Computed electron affinity, ionisation energy and band gap for films that contain selenium

The table below lists the electron affinity, ionisation energy and band gap of 6 films that contain selenium, as calculated with PBE+rVV10L in VASP. The calculations were performed on structures that had been relaxed beforehand with PBEsol.

```
crystal,crystal structure,film,electron affinity (eV),ionisation energy (eV),band gap (eV)
BeSe(110),zinc blende,3.6 Å,2.906,6.3,3.375
BaSe(001),rock salt,9.9 Å,2.405,4.2,1.827
Pb2SeS(11-20),P3m1,10.1 Å,2.977,4.4,1.420
Pb3Te2Se(110),I4/mmm,9.5 Å,3.785,4.4,0.646
SnPb5Se6(010),C2/m,12.9 Å,3.796,4.3,0.542
Sn3Te2Se(11-20),P-3m1,8.7 Å,4.026,4.5,0.443
```

At 3.375 eV, the band gap of BeSe(110) is the largest in this set. That of Sn3Te2Se(11-20), at 0.443 eV, is the smallest. In general, crystals with a larger band gap have a smaller electron affinity, although the relation is not strict. This does not hold for BeSe(110) and BaSe(001). The band gap is 3.375 eV for BeSe(110) and 1.827 eV for BaSe(001), whereas the electron affinity is 2.906 eV for BeSe(110) and 2.405 eV for BaSe(001), so that the electron affinity of BeSe(110) is larger. Averaged over the 3 crystals that contain lead, the band gap is 0.869 eV. For the others, the average is 1.882 eV.